This table collects the lattice parameter a, formation energy and density of 11 crystals of space group I-4m2 that contain palladium. The values come from PBE calculations carried out in GPAW. The mean atomic mass follows directly from each formula and is not a calculated quantity.

| crystal | a (Å) | formation energy (eV/atom) | mean atomic mass (u) | density (g/cm³) |
|---|---|---|---|---|
| NaLiPdH4 | 5.117 | -0.25 | 20 | 2.868 |
| KNaPdH4 | 5.645 | -0.25 | 25 | 2.480 |
| NaCuPdH4 | 4.952 | 0.05 | 28 | 4.523 |
| NaAgPdH4 | 5.157 | -0.02 | 34 | 4.908 |
| SrZnPdSi2 | 4.266 | -0.54 | 63 | 5.561 |
| ZrPdRuSi2 | 3.953 | -0.76 | 71 | 7.484 |
| MnFePd2 | 3.766 | -0.04 | 81 | 9.451 |
| FeCoPd2 | 3.801 | 0.01 | 82 | 9.994 |
| HfPdRuSi2 | 3.946 | -0.68 | 88 | 9.405 |
| MnPdSb | 4.437 | -0.19 | 94 | 7.772 |
| LaPdRuSn2 | 4.459 | -0.51 | 117 | 8.499 |

No crystal in the table exceeds the lattice parameter a of KNaPdH4, which is 5.645 Å. None falls below that of MnFePd2, which is 3.766 Å. The density and the lattice parameter a broadly move in opposite directions across the table.

LaPdRuSn2 and SrZnPdSi2 depart from this. LaPdRuSn2 has the higher density (8.499 g/cm³ against 5.561 g/cm³), yet its lattice parameter a is larger (4.459 Å against 4.266 Å). For the 4 entries that contain sodium, the mean lattice parameter a comes to 5.218 Å. For the rest it is 4.090 Å.